**Mean nearest-neighbour distance and effective hole mass of crystals that contain nitrogen**

Given below: mean nearest-neighbour distance and effective hole mass of 6 crystals that contain nitrogen. All values were calculated with PBE, using CP2K 2026.2.

```
crystal,mean nearest-neighbour distance (Å),hole mass (mₑ)
Hf5SiN8 (I-4),1.9254,1.3
InAlN2 (P4/mmm),2.2320,0.4
ScIn2N3 (Cmc2_1),2.1484,1.4
YSc3InN5 (Imm2),2.2766,0.5
Sc2AlN3 (P-3m1),2.1723,0.4
Y3Si6N11 (P4bm),1.8221,1.6
```

In most cases, the crystal with the larger mean nearest-neighbour distance has the smaller effective hole mass. An exception: the mean nearest-neighbour distance of YSc3InN5 is larger than that of Sc2AlN3 (2.2766 Å against 2.1723 Å), but its effective hole mass is larger (0.5 mₑ against 0.4 mₑ).